# Calculated maximum gap near the Fermi level, distance to the site's neighbours and change in volume per atom of point defects in crystals that contain carbon

We consider 8 point defects in crystals that contain carbon. Their maximum gap near the Fermi level, distance to the site's neighbours and change in volume per atom, given in the table, are results of GFN1-xTB calculations carried out in tblite 0.8.0.

| crystal | crystal structure | defect | max. gap near the Fermi level (eV) | mean distance to neighbours (Å) | change in volume (%) |
|---|---|---|---|---|---|
| Si4SnC5 | R3m | As-doped, cell of 30 atoms | 1.6 | 2.2737 | 4.06 |
| Si5PbC6 | P3m1 | P-doped, cell of 36 atoms | 0.8 | 2.2364 | 3.74 |
| SiGe3C4 | P-43m | In-doped, cell of 32 atoms | 2.8 | 2.2117 | 1.80 |
| Si2GeC3 | P3m1 | 6.25% Al | 2.3 | 2.0654 | 0.67 |
| SiC | P6_3mc | 25% B, +4.5% biaxial strain in the (0001) plane | 0.7 | 2.0618 | 3.46 |
| Si5SnC6 | R3 | N-doped, cell of 48 atoms | 2.7 | 1.9447 | -0.40 |
| GeC7 | P-43m | Sn-doped, cell of 64 atoms | 4.3 | 1.9160 | 0.60 |
| C | diamond | B-doped, cell of 32 atoms | 5.9 | 1.5891 | 0.93 |

The largest change in volume per atom in the table belongs to As-doped Si4SnC5 (4.06 %), the smallest to N-doped Si5SnC6 (-0.40 %). On the whole, crystals with a larger distance to the site's neighbours also have a larger change in volume per atom. One exception is N-doped Si5SnC6. Its distance to the site's neighbours of 1.9447 Å exceeds the 1.5891 Å of B-doped C, while its change in volume per atom, at -0.40 %, is smaller than that of B-doped C, at 0.93 %. The distance to the site's neighbours hardly distinguishes P-doped Si5PbC6 (2.2364 Å) from In-doped SiGe3C4 (2.2117 Å). The change in volume per atom, however, does: 3.74 % for P-doped Si5PbC6, 1.80 % for In-doped SiGe3C4.